Crystals of space group C2/m that contain tungsten: densities of states near the Fermi level

Using PBE in VASP 6.6.1, the densities of states near the Fermi level were calculated for 13 crystals of space group C2/m that contain tungsten, and these values make up the table below. The crystal structures used here had already been relaxed with PBEsol before these calculations were carried out. The mean atomic mass in the table is not a result of the calculations, since it follows directly from the chemical formula.

| crystal | DOS within 0.2 eV of the Fermi level (states/eV per atom) | mean atomic mass (u) |
|---|---|---|
| Zr2V2ReW | 0.81 | 109.06 |
| WP2 | 0.27 | 81.93 |
| WMoSi4 | 0.08 | 65.36 |
| W6Mo | 0.47 | 171.28 |
| TaW4 | 0.37 | 183.26 |
| CrWSi4 | 0.12 | 58.03 |
| TaWSi4 | 0.24 | 79.52 |
| W2MoSi6 | 0.09 | 70.24 |
| TiTa2CrW2 | 0.44 | 138.24 |
| VW2Si6 | 0.32 | 65.24 |
| WMoSi2Ge2 | 0.14 | 80.20 |
| W2Mo5 | 0.56 | 121.06 |
| WMo2Si2Ge4 | 0.16 | 80.27 |

The density of states near the Fermi level and the mean atomic mass appear to be linked, since a higher density of states near the Fermi level generally comes with a higher mean atomic mass in this set. One exception can be seen when comparing Zr2V2ReW with TaW4. Although Zr2V2ReW has the higher density of states near the Fermi level (0.81 states/eV per atom against 0.37 states/eV per atom), its mean atomic mass of 109.06 u is lower than that of TaW4, which is 183.26 u. The mean density of states near the Fermi level of the other crystals is 0.49 states/eV per atom, while the 7 that contain silicon reach a mean of 0.16 states/eV per atom.